For 6 sheets that contain germanium, the table gives the electron affinity, band gap and ionisation energy as we calculate them with r2SCAN, using VASP 6.6.1. We relax the crystal structures with PBE+D3(BJ) before these calculations.

```
crystal,form,electron affinity (eV),band gap (eV),ionisation energy (eV)
MgGeBr6,2 layers,5.627,1.807,7.4
GeSnS4,single layer,5.534,1.252,6.8
GeSn2Se6,2 layers,5.500,0.612,6.1
GeS2,single layer,4.011,1.868,5.9
CrGeTe3,2 layers,4.560,0.528,5.1
GePbAs2,2 layers,4.556,0.324,4.9
```

The electron affinity ranges from 4.011 eV for GeS2 to 5.627 eV for MgGeBr6. The ionisation energy tends to rise with the electron affinity: where the electron affinity is larger, the ionisation energy is mostly higher too. The tendency does not hold for CrGeTe3 and GeS2. Although CrGeTe3 has the larger electron affinity of the two, 4.560 eV against 4.011 eV, its ionisation energy of 5.1 eV is lower than the 5.9 eV of GeS2.